## Results for films with (100) faces: minimum direct gap and electron affinity

The minimum direct gap and electron affinity of 14 films with (100) faces were computed with GPAW 26.7.0, using HSE06@PBE, and are shown in the following table. Before these calculations, all structures were relaxed with LDA.

| crystal | crystal structure | film | minimum direct gap (eV) | electron affinity (eV) |
|---|---|---|---|---|
| RbGaF4(100) | I-4m2 | 3.7 Å | 6.9 | 2.661 |
| Al2O3(100) | C2/m | 11.4 Å | 6.5 | 1.880 |
| AlGaO3(100) | C2/m | 5.8 Å | 5.1 | 3.024 |
| HfO2(100) | P4_2/nmc | 8.8 Å | 5.0 | 1.318 |
| PbClF(100) | P4/nmm | 8.0 Å | 4.9 | 2.505 |
| ZrSi3O8(100) | Cmmm | 8.9 Å | 4.0 | 4.004 |
| Zn3SeS2(100) | Imm2 | 5.7 Å | 3.5 | 3.268 |
| HfSnO4(100) | Cmmm | 10.1 Å | 3.0 | 5.535 |
| LiAgS(100) | Cmcm | 9.0 Å | 3.0 | 2.813 |
| B3PN2(100) | Imm2 | 5.5 Å | 3.0 | 3.771 |
| KAuCl4(100) | I4/mcm | 10.6 Å | 2.9 | 5.046 |
| Ga3AsP2(100) | I-4m2 | 3.9 Å | 2.5 | 3.175 |
| ZnGeN2(100) | Pna2_1 | 13.5 Å | 2.4 | 3.959 |
| GaAlP2(100) | P-4m2 | 17.3 Å | 2.3 | 4.163 |

The minimum direct gap ranges from 2.3 eV for GaAlP2(100) to 6.9 eV for RbGaF4(100). In most cases, the crystals with a larger electron affinity are those with a smaller minimum direct gap. Compare ZrSi3O8(100) with Ga3AsP2(100). The electron affinity of ZrSi3O8(100) is larger (4.004 eV against 3.175 eV), while its minimum direct gap is larger (4.0 eV against 2.5 eV), contrary to the tendency. We also find the tendency broken for HfSnO4(100) relative to ZnGeN2(100). Even though the electron affinity of HfSnO4(100) is larger (5.535 eV, against 3.959 eV for ZnGeN2(100)), the computed minimum direct gap of HfSnO4(100), 3.0 eV, is larger than the 2.4 eV obtained for ZnGeN2(100). If we separate the 3 crystals that contain phosphorus from the rest, their mean minimum direct gap is 2.6 eV, against 4.3 eV for the rest.